# Results for carbon-doped crystals that contain nitrogen, substitution energy, distance to the site's neighbours and change in volume per atom

All 11 carbon-doped crystals that contain nitrogen in the table were run through VASP 6.6.1 with PBE to obtain their substitution energy, distance to the site's neighbours and change in volume per atom.

| crystal | crystal structure | defect | substitution energy (eV) | mean distance to neighbours (Å) | change in volume (%) |
|---|---|---|---|---|---|
| AlGa2N3 | P3m1 | C-doped, cell of 24 atoms | 4.1 | 1.980 | 1.336 |
| YSc4N5 | R-3m | C-doped, cell of 30 atoms | 3.7 | 2.306 | 0.767 |
| SrMg2N2 | P-3m1 | C-doped, cell of 30 atoms | 3.6 | 2.290 | 1.403 |
| YSc2N3 | P-3m1 | C-doped, cell of 36 atoms | 3.6 | 2.319 | 0.643 |
| Al2GaN3 | P3m1 | C-doped, cell of 48 atoms | 3.6 | 1.966 | 0.534 |
| YScGaN3 | P3m1 | C-doped, −3% biaxial strain in the (0001) plane, cell of 24 atoms | 3.4 | 2.263 | 0.490 |
| Ga5InN6 | Cm | C-doped, cell of 36 atoms | 3.2 | 2.058 | 0.534 |
| YScIn2N4 | R-3m | C-doped, cell of 32 atoms | 3.1 | 2.345 | 0.695 |
| Zr2HfN3 | P-3m1 | C-doped, cell of 36 atoms | 1.9 | 2.292 | 0.410 |
| B2PN | Cm | C-doped, cell of 24 atoms | 1.1 | 1.659 | −0.124 |
| TaMoN | P4/nmm | C-doped, cell of 24 atoms | 0.9 | 2.196 | 0.369 |

The largest change in volume per atom in the table belongs to C-doped SrMg2N2 (1.403 %), the smallest change in volume per atom to C-doped B2PN (−0.124 %). As a rule, though with exceptions, the substitution energy is higher in crystals whose change in volume per atom is larger. Compared with C-doped Al2GaN3, C-doped YScIn2N4 has a larger change in volume per atom, 0.695 % against 0.534 %, and nevertheless a lower substitution energy, 3.1 eV against 3.6 eV.

Neutral defects throughout, and the energies assume atoms are exchanged with the pure elements.